Calculated substitution energy and density of states near the Fermi level for point defects in crystals that contain magnesium

The substitution energy and density of states near the Fermi level of 17 point defects in crystals that contain magnesium are tabulated below. I obtained them from calculations with PBE, carried out in VASP.

| crystal | crystal structure | defect | substitution energy (eV) | DOS within 0.4 eV of the Fermi level (states/eV per atom) |
|---|---|---|---|---|
| MgAlAg2 | Heusler | Pd-doped, cell of 32 atoms | −1.494 | 0.2 |
| MgCu2 | cubic Laves | Pt-doped, cell of 24 atoms | −1.197 | 0.4 |
| Mg2SnPCl3 | P4/mmm | Al-doped, cell of 28 atoms | −0.867 | 0.1 |
| Mg6InAg | P4/mmm | Au-doped, cell of 32 atoms | −0.724 | 0.4 |
| MgHgPtSi | P6_3mc | Zn-doped, cell of 32 atoms | −0.716 | 0.3 |
| MgPtO2 | R-3m | Li-doped, cell of 28 atoms | −0.608 | 0.7 |
| BaMg2Al2 | Cm | Si-doped, cell of 30 atoms | −0.358 | 0.5 |
| Mg7Ti | P-6m2 | Ag-doped, cell of 24 atoms | −0.308 | 0.7 |
| MgAl | R-3m | Ge-doped, cell of 32 atoms | −0.153 | 0.4 |
| Mg3ZnN | Pm-3m | In-doped, cell of 35 atoms | −0.065 | 0.3 |
| Ca2Mg3Si | R-3m | Al-doped, cell of 24 atoms | 0.041 | 0.6 |
| MgSnBi2 | R3m | Sb-doped, cell of 28 atoms | 0.209 | 0.3 |
| MgCu4Sn | F-43m | Ti-doped, cell of 24 atoms | 0.479 | 0.3 |
| MgNi4S8 | R-3m | Cu-doped, cell of 26 atoms | 0.604 | 0.5 |
| Mg2CuAgSb2 | R3m | Mn-doped, cell of 24 atoms | 0.609 | 0.2 |
| Mg2CuAgAs2 | P-4m2 | Pb-doped, cell of 24 atoms | 1.374 | 0.2 |
| Mg3Au | P6_3/mmc | Cu-doped, cell of 32 atoms | 1.479 | 0.3 |

I see no clear relation between substitution energy and density of states near the Fermi level in this table. Of all entries, Cu-doped Mg3Au shows the highest substitution energy (1.479 eV), while Pd-doped MgAlAg2 shows the lowest substitution energy (−1.494 eV).